### Calculated defect formation energy, outward shift of the neighbours and maximum gap near the Fermi level of point defects in crystals that contain zinc

The table lists defect formation energy, outward shift of the neighbours and maximum gap near the Fermi level for 7 point defects in crystals that contain zinc. All values were calculated with r2SCAN in the unnamed code.

| crystal | crystal structure | defect | defect formation energy (eV) | mean outward shift of neighbours (Å) | max. gap near the Fermi level (eV) |
|---|---|---|---|---|---|
| MgZn5S6 | Cm | S vacancy (site 4 of 6), cell of 35 atoms | 4.177 | -0.2 | 2.600 |
| MgZnO2 | R3m | O vacancy (next to 1 Mg and 3 Zn), cell of 27 atoms | 4.650 | -0.1 | 2.552 |
| Zn2SeS | P-4m2 | Zn-on-Se antisite, cell of 32 atoms | 4.062 | -0.1 | 1.598 |
| Zn7Te4S3 | Imm2 | S vacancy (site 2 of 2), cell of 27 atoms | 3.636 | 0.0 | 1.191 |
| MgZn6Te7 | R3m | Te-on-Zn antisite (site 6 of 6), cell of 42 atoms | 2.906 | 0.3 | 1.015 |
| Zn3CdO4 | P3m1 | Zn-on-Cd antisite (site 2 of 2), cell of 48 atoms | -1.201 | -0.2 | 0.588 |
| Zn3CdHg3Te7 | R3m | Hg-on-Zn antisite (site 3 of 3), cell of 42 atoms | 0.637 | 0.1 | 0.296 |

At the top of the range in defect formation energy stands the O vacancy in MgZnO2 with 4.650 eV. At the bottom stands the Zn-on-Cd antisite in Zn3CdO4 with -1.201 eV. As a rule, the entries with a larger maximum gap near the Fermi level are also those with a higher defect formation energy. The trend does not hold for the S vacancy in MgZn5S6 and the O vacancy in MgZnO2. Although the maximum gap near the Fermi level of the S vacancy in MgZn5S6 is larger (2.600 eV versus 2.552 eV), its defect formation energy is lower (4.177 eV versus 4.650 eV).

The defects are neutral, and their energies are for atoms exchanged with the pure elements.